The table below lists 9 crystals that contain magnesium with their band gap and effective hole mass, all calculated with GLLB-SC in GPAW 26.7.0. The crystal structures were relaxed with PBEsol beforehand, and these calculations use those geometries.

| crystal | structure | band gap (eV) | hole mass (mₑ) |
|---|---|---|---|
| MgZrB2O6 | R-3 | 7.67 | 3.372 |
| Mg3Te2S | I-4m2 | 4.20 | 0.576 |
| MgZnSeS | Pmm2 | 3.75 | 0.505 |
| Mg2PBr | P-6m2 | 2.89 | 0.775 |
| Ca2Mg2As2IBr | Pmm2 | 2.82 | 1.801 |
| MgZn5Se6 | P3m1 | 2.54 | 0.377 |
| MgZn5Te6 | P3m1 | 2.16 | 0.290 |
| MgHgS2 | R3m | 1.84 | 0.392 |
| MgCd3TeSe3 | P3m1 | 1.60 | 0.440 |

- MgZrB2O6 has the largest band gap in the table at 7.67 eV, and MgCd3TeSe3 the smallest band gap at 1.60 eV.
- There is a tendency for the effective hole mass to be larger where the band gap is larger.
- An exception to this is Mg3Te2S compared with Ca2Mg2As2IBr. Its band gap is larger (4.20 eV against 2.82 eV), and still its effective hole mass (0.576 mₑ) is smaller than that of Ca2Mg2As2IBr (1.801 mₑ).

Not all of these crystals are necessarily possible to make, and calculations like these cannot decide that. Some exist only on paper.